How crystals that contain germanium compare in Debye temperature and elastic constant C13

Here we compare 10 crystals that contain germanium by their Debye temperature and elastic constant C13. Every value comes from a MACE-MPA-0 calculation in MACE.

```
crystal	structure	elastic Debye temperature (K)	C13 (GPa)
Ge2Sn5Pb3	R3m	121.33	26
GePb2C	P-4m2	165.34	48
MgHgGe2As4	I-4	204.03	44
Ge7Pb	P3m1	252.55	36
Pd4SiGe3	I4mm	258.93	81
Be2GeSnAs4	I-4	321.11	49
GeO2	P3_121	345.46	27
Zr2GeSnO8	I-42m	491.31	127
ZnCuGe2O6	R3	538.86	108
ZrHfGe2O8	I-4	542.53	135
```

Where the elastic constant C13 is higher, the Debye temperature tends to be higher too. The trend does not hold for GePb2C and GeO2. The elastic constant C13 of GePb2C (48 GPa) exceeds that of GeO2 (27 GPa), while the Debye temperature of GePb2C (165.34 K) is lower than the 345.46 K of GeO2. Among the crystals, 4 contain oxygen. Their mean Debye temperature is 479.54 K, against 220.55 K for all the others. ZrHfGe2O8 has the highest Debye temperature in the table, 542.53 K, while Ge2Sn5Pb3 has the lowest, 121.33 K.